Summary: net spin moment per atom and degree of spin polarisation near the Fermi level of crystals that contain strontium

Using VASP with optB86b-vdW, I calculated the net spin moment per atom and degree of spin polarisation near the Fermi level of 6 crystals that contain strontium, and these are the values. The calculations start from structures previously relaxed with PBEsol. I list the mean atomic mass for reference. It comes from the formula, not from the calculations.

```
crystal	mean atomic mass (u)	net moment per atom (μB)	degree of spin polarisation (%)
Sr2NbRuO6 (I4/m)	47	0.1	72.59
Sr2RuSnO6 (I4/m)	49	0.2	99.63
Sr2ZrRuO6 (I4/m)	46	0.2	92.12
Sr2HfRuO6 (I4/m)	55	0.2	92.85
SrCaRu2O6 (I-42m)	43	0.3	20.63
Sr3Fe2O5 (Immm)	45	0.5	69.84
```

Most crystals with a higher degree of spin polarisation near the Fermi level also have a higher mean atomic mass. This does not hold for Sr2RuSnO6 and Sr2HfRuO6. With 99.63 % against 92.85 %, Sr2RuSnO6 has the higher degree of spin polarisation near the Fermi level, yet its mean atomic mass is lower: 49 u against 55 u. Of all entries, Sr2RuSnO6 shows the highest degree of spin polarisation near the Fermi level, at 99.63 %, while the lowest degree of spin polarisation near the Fermi level belongs to SrCaRu2O6, at 20.63 %.